Formation energy and maximum zone-centre phonon frequency without LO shift for crystals of space group R3m

The following 10 crystals of space group R3m are listed with their formation energy and maximum zone-centre phonon frequency without LO shift, as calculated in SevenNet 0.13.0 with SevenNet-0. Mean atomic masses are taken from the formulas, not from the calculations.

\begin{tabular}{lrrr}
\hline
crystal & mean atomic mass (u) & formation energy (eV/atom) & max. phonon at Γ, no LO shift (cm⁻¹) \\
\hline
K5AuCO & 52.6 & -0.0210 & 506.6 \\
GaAlN2 & 31.2 & -0.9819 & 670.1 \\
In5As3P2 & 86.1 & -0.2203 & 301.0 \\
AlB4As4N & 38.4 & -0.2304 & 916.1 \\
Ga2Sb2As3P & 79.8 & -0.0814 & 265.5 \\
ZnHgTeS & 106.4 & -0.3120 & 251.7 \\
Al4GaAsP4 & 37.6 & -0.5731 & 406.0 \\
Zn2In2CdO6 & 51.7 & -1.3955 & 612.9 \\
Ge9Pb & 86.1 & 0.0661 & 207.0 \\
BaScNbSnO6 & 49.0 & -2.6875 & 745.5 \\
\hline
\end{tabular}

Maximum zone-centre phonon frequency without LO shift: maximum 916.1 cm⁻¹ (AlB4As4N), minimum 207.0 cm⁻¹ (Ge9Pb). Maximum zone-centre phonon frequency without LO shift and mean atomic mass tend to move in opposite directions: where maximum zone-centre phonon frequency without LO shift is higher, mean atomic mass is mostly lower. Against the tendency: maximum zone-centre phonon frequency without LO shift 916.1 cm⁻¹ for AlB4As4N and 670.1 cm⁻¹ for GaAlN2, mean atomic mass 38.4 u and 31.2 u. The mean atomic mass of AlB4As4N is thus higher despite its higher maximum zone-centre phonon frequency without LO shift. The mean maximum zone-centre phonon frequency without LO shift is 664.1 cm⁻¹ among the 3 crystals that contain aluminium and 412.9 cm⁻¹ among the others.